Minimum optical phonon frequency and volume per atom for a set of crystals that contain antimony

For this exercise we took 15 crystals that contain antimony and calculated their minimum optical phonon frequency and volume per atom with vdW-DF-cx, using SIESTA. The results are in the table. Unlike the other columns, the mean atomic mass needed no calculation. We worked it out from the formula.

```json
[
  {"crystal": "BiSbO4", "structure": "Cmmm", "min. optical phonon at Γ (cm⁻¹)": -47, "volume per atom (Å³)": 14.943, "mean atomic mass (u)": 65.79},
  {"crystal": "Li2CuSb", "structure": "Heusler", "min. optical phonon at Γ (cm⁻¹)": 61, "volume per atom (Å³)": 15.619, "mean atomic mass (u)": 49.80},
  {"crystal": "AlBSbN", "structure": "P-6m2", "min. optical phonon at Γ (cm⁻¹)": -279, "volume per atom (Å³)": 16.508, "mean atomic mass (u)": 43.39},
  {"crystal": "GaBSbN", "structure": "P-6m2", "min. optical phonon at Γ (cm⁻¹)": -239, "volume per atom (Å³)": 17.668, "mean atomic mass (u)": 54.08},
  {"crystal": "In2SbN", "structure": "P-4m2", "min. optical phonon at Γ (cm⁻¹)": 45, "volume per atom (Å³)": 24.521, "mean atomic mass (u)": 91.35},
  {"crystal": "Al3SbAs2", "structure": "P3m1", "min. optical phonon at Γ (cm⁻¹)": 53, "volume per atom (Å³)": 25.571, "mean atomic mass (u)": 58.76},
  {"crystal": "LiSbTe2", "structure": "P-3m1", "min. optical phonon at Γ (cm⁻¹)": 68, "volume per atom (Å³)": 28.140, "mean atomic mass (u)": 95.97},
  {"crystal": "AlCdSbSe", "structure": "R3m", "min. optical phonon at Γ (cm⁻¹)": 40, "volume per atom (Å³)": 29.203, "mean atomic mass (u)": 85.03},
  {"crystal": "TlNiSb2", "structure": "P-4m2", "min. optical phonon at Γ (cm⁻¹)": 43, "volume per atom (Å³)": 29.401, "mean atomic mass (u)": 126.65},
  {"crystal": "In2SbP", "structure": "P-4m2", "min. optical phonon at Γ (cm⁻¹)": 43, "volume per atom (Å³)": 30.651, "mean atomic mass (u)": 95.59},
  {"crystal": "In2SbAs", "structure": "P-4m2", "min. optical phonon at Γ (cm⁻¹)": 40, "volume per atom (Å³)": 32.117, "mean atomic mass (u)": 106.58},
  {"crystal": "Sb2Te3", "structure": "R-3m", "min. optical phonon at Γ (cm⁻¹)": 49, "volume per atom (Å³)": 32.736, "mean atomic mass (u)": 125.26},
  {"crystal": "BiSbBr6", "structure": "C2", "min. optical phonon at Γ (cm⁻¹)": 35, "volume per atom (Å³)": 35.097, "mean atomic mass (u)": 101.27},
  {"crystal": "CsCdSb", "structure": "P4/nmm", "min. optical phonon at Γ (cm⁻¹)": 32, "volume per atom (Å³)": 35.767, "mean atomic mass (u)": 122.36},
  {"crystal": "K3Sb", "structure": "P6_3/mmc", "min. optical phonon at Γ (cm⁻¹)": 44, "volume per atom (Å³)": 42.279, "mean atomic mass (u)": 59.76}
]
```

We looked for a trend between the mean atomic mass and the minimum optical phonon frequency and did not find one in this table. In the table above, a negative phonon frequency stood for an imaginary frequency. Such a value showed that the structure was not stable in this form.